Here are 10 films with (10-10) faces that contain phosphorus with their ionisation energy, electron affinity and band gap. None of these numbers were measured. They come from HSE06@PBE calculations run in GPAW 26.7.0. These calculations start from structures that were already relaxed with PBE.

```
crystal               crystal structure                   film  ionisation energy (eV)  electron affinity (eV)  band gap (eV)
LiMgP(10-10)                      P-62m                  5.7 Å                     4.4                    3.33            1.0
Al3Ga3Sb3As2P(10-10)               P31m                 12.5 Å                     5.0                    3.85            1.1
AlGa2In3As3P3(10-10)               P31m                 12.3 Å                     5.3                    3.71            1.6
Ga5InAs3P3(10-10)                  P31m                 18.1 Å                     5.3                    3.73            1.6
GaIn5P6(10-10)                     P31m                 18.7 Å                     5.5                    3.91            1.6
InP(10-10)                     wurtzite                 14.6 Å                     5.5                    4.11            1.4
In2AsP(10-10)                         –  8 Å, P at the surface                     5.6                    4.16            1.5
GaP(10-10)                     wurtzite                 13.4 Å                     5.7                    3.60            2.1
BP(10-10)                      wurtzite                  5.5 Å                     5.9                    4.17            1.7
AlP(10-10)                     wurtzite                 13.5 Å                     6.1                    3.63            2.5
```

At the top for ionisation energy stands AlP(10-10), with 6.1 eV. At the bottom stands LiMgP(10-10), with 4.4 eV. Crystals with a larger band gap mostly have a higher ionisation energy as well. The rule is not strict, though. Not every crystal fits. AlGa2In3As3P3(10-10) has a larger band gap than InP(10-10), 1.6 eV against 1.4 eV. Yet its ionisation energy is lower, 5.3 eV against 5.5 eV.